Here 8 point defects in crystals that contain phosphorus are set side by side by their maximum shift of a host atom and outward shift of the neighbours. Every value was computed with GFN1-xTB using tblite.

<table>
<tr><th>crystal</th><th>crystal structure</th><th>defect</th><th>max. shift of a host atom (Å)</th><th>mean outward shift of neighbours (Å)</th></tr>
<tr><td>Ga4As3P</td><td>Amm2</td><td>P-on-Ga antisite (next to 4 As), −1.5% biaxial strain in the (001) plane, cell of 48 atoms</td><td>0.18</td><td>0.056</td></tr>
<tr><td>GaIn4AsP4</td><td>R3m</td><td>As-on-P antisite (site 1 of 4), cell of 30 atoms</td><td>0.06</td><td>0.044</td></tr>
<tr><td>In3As2P</td><td>P3m1</td><td>P-on-As antisite (site 1 of 2), cell of 24 atoms</td><td>0.06</td><td>−0.044</td></tr>
<tr><td>Al5As2P3</td><td>R3m</td><td>P-on-As antisite (site 2 of 2), cell of 30 atoms</td><td>0.05</td><td>−0.053</td></tr>
<tr><td>In4SbAs2P</td><td>P3m1</td><td>As-on-Sb antisite, cell of 32 atoms</td><td>0.28</td><td>−0.140</td></tr>
<tr><td>Ga2In3As2P3</td><td>R3m</td><td>As vacancy (next to 1 Ga and 3 In), cell of 29 atoms</td><td>0.56</td><td>−0.395</td></tr>
<tr><td>InP</td><td>I-4m2</td><td>P vacancy, +2% biaxial strain in the (001) plane, cell of 31 atoms</td><td>0.41</td><td>−0.413</td></tr>
<tr><td>In2AsP</td><td>Pm</td><td>As vacancy (site 2 of 3), cell of 23 atoms</td><td>0.94</td><td>−0.445</td></tr>
</table>

At one end of the range stands the P-on-Ga antisite in Ga4As3P, whose outward shift of the neighbours of 0.056 Å is the largest here. At the other end is the As vacancy in In2AsP, with −0.445 Å. There is a general trend linking the two properties. Crystals whose outward shift of the neighbours is larger mostly have a maximum shift of a host atom that is smaller. Not every crystal follows suit. Although the P-on-Ga antisite in Ga4As3P exceeds the P-on-As antisite in Al5As2P3 in outward shift of the neighbours, with 0.056 Å against −0.053 Å, its maximum shift of a host atom of 0.18 Å is larger than that of the P-on-As antisite in Al5As2P3, which is 0.05 Å.